## How crystals of two elements compare in mean nearest-neighbour distance and density

Calculations with SevenNet-l3i5 in SevenNet supply the mean nearest-neighbour distance and density of 15 crystals of two elements, which the following table sets side by side. We take the mean atomic mass straight from each formula rather than from the calculations.

| crystal | structure | mean nearest-neighbour distance (Å) | density (g/cm³) | mean atomic mass (u) |
|---|---|---|---|---|
| MgTe | P6_3mc | 2.818 | 3.648 | 75.95 |
| NbAl3 | I4/mmm | 2.726 | 4.502 | 43.46 |
| VSi2 | P6_422 | 2.492 | 4.641 | 35.70 |
| SiSn5 | P3m1 | 2.744 | 5.165 | 103.61 |
| Al2Mo | I4_1/amd | 2.638 | 5.425 | 49.97 |
| Zn3Sb2 | Pn-3m | 2.745 | 5.733 | 87.93 |
| NiSi | C2/c | 2.369 | 6.310 | 43.39 |
| AlMo2 | fluorite | 2.619 | 6.571 | 72.96 |
| YCo5 | P6/mmm | 2.501 | 7.664 | 63.93 |
| ZrHf | WC type | 3.164 | 9.727 | 134.86 |
| TaV2 | cubic Laves | 2.669 | 10.328 | 94.28 |
| CoRu | P-3m1 | 2.539 | 10.365 | 80.00 |
| ZrPb3 | I4/mmm | 3.231 | 10.771 | 178.21 |
| CoPt | P2/m | 2.594 | 15.569 | 127.01 |
| CoIr | P-3m1 | 2.538 | 16.044 | 125.58 |

The density ranges from 3.648 g/cm³ for MgTe up to 16.044 g/cm³ for CoIr. Crystals with a higher mean atomic mass mostly have a higher density as well. Compare MgTe with NiSi. The mean atomic mass is higher for MgTe, 75.95 u against 43.39 u, and still the density of MgTe is lower: 3.648 g/cm³ against 6.310 g/cm³. Extra space outweighs the extra mass. Each atom of MgTe takes up 34.58 Å³, each atom of NiSi only 11.42 Å³, so MgTe ends up less dense despite its heavier atoms, because density is mean atomic mass over volume per atom. Among the crystals, 4 contain cobalt. Their mean density is 12.411 g/cm³, against 6.620 g/cm³ for all the others.